### Crystals that contain cadmium: calculated formation energy, shear modulus and Debye temperature

The formation energy, shear modulus and Debye temperature given here for 14 crystals that contain cadmium are results of PBE calculations run in the unnamed plane-wave code.

```
crystal             formation energy (eV/atom)  shear modulus (GPa)  elastic Debye temperature (K)
CdSn3Te4 (Pm-3m)                       -0.2871                 23.4                            200
Cd2As2O7 (C2/m)                        -1.2242                 30.6                            337
Cd6Te2SeS3 (P31m)                      -0.5526                 14.8                            183
GaCd2CuS4 (I-42m)                      -0.6013                 23.8                            272
SrCd3O4 (Pm-3m)                        -1.4117                 51.0                            368
MnCdTe2 (I-42d)                        -0.2750                 12.4                            160
ZnCdO2 (P3m1)                          -1.1668                 26.2                            288
Cd2Sn2AsP3 (C2)                        -0.1249                 27.0                            261
Zn2Cd4TeS5 (P3m1)                      -0.6343                 19.6                            231
MgZnCd2S2O2 (Amm2)                     -1.1695                 18.2                            255
Mg3CdSeS3 (Amm2)                       -1.1986                 18.2                            281
Na2CdSi (F-43m)                         0.0347                 14.8                            242
Cd2SnO4 (spinel)                       -1.2087                 35.6                            318
MgZnCd2S4 (Amm2)                       -0.8544                 15.4                            235
```

Na2CdSi has the highest formation energy in the set, 0.0347 eV/atom, while SrCd3O4 has the lowest formation energy, -1.4117 eV/atom. As a tendency, the Debye temperature and the formation energy move in opposite directions. Cd2Sn2AsP3 and Zn2Cd4TeS5 are one exception to this tendency: Cd2Sn2AsP3 has the higher Debye temperature (261 K against 231 K), yet its formation energy is higher (-0.1249 eV/atom against -0.6343 eV/atom). Na2CdSi and Cd6Te2SeS3 also depart from the tendency. Although Na2CdSi has the higher Debye temperature of the two (242 K against 183 K), its formation energy of 0.0347 eV/atom is higher than the -0.5526 eV/atom found for Cd6Te2SeS3. The mean formation energy is -1.2362 eV/atom for the 5 crystals that contain oxygen and -0.4993 eV/atom for the others.